## Calculated densities of crystals of space group Cmcm

Calculations with PBEsol in the unnamed code gave densities for 14 crystals of space group Cmcm. The results are listed below. The column for mean atomic mass is not a result of the calculations. It is taken from the formula.

```
crystal  mean atomic mass (u)  density (g/cm³)
SnSe                    98.84              6.4
Bi                     208.98             10.5
Co                      58.93              9.4
SrCuO2                  45.79              5.4
HfGe2                  107.92             10.3
Cu                      63.55              8.9
K                       39.10              0.9
ZrGe2                   78.83              7.4
TlBr                   142.14              7.3
Na                      22.99              1.0
SrPb                   147.41              6.9
Pt3Ge2                 146.10             15.2
NaOH                    13.33              2.1
CaIrO3                  56.06              8.4
```

The density is highest for Pt3Ge2 (15.2 g/cm³) and lowest for K (0.9 g/cm³). Sorted by mean atomic mass, the crystals show a mostly rising density. A crystal with a higher mean atomic mass usually has a higher density.

Compare SrPb and Co. For SrPb, the mean atomic mass is 147.41 u, for Co it is 58.93 u. So the mean atomic mass of SrPb is higher. But the density of SrPb, 6.9 g/cm³, is lower than that of Co, 9.4 g/cm³. Why is SrPb less dense than Co, with heavier atoms? Its volume per atom is larger, 35.4 Å³ against 10.4 Å³. Since density is mean atomic mass over volume per atom, this fully explains it.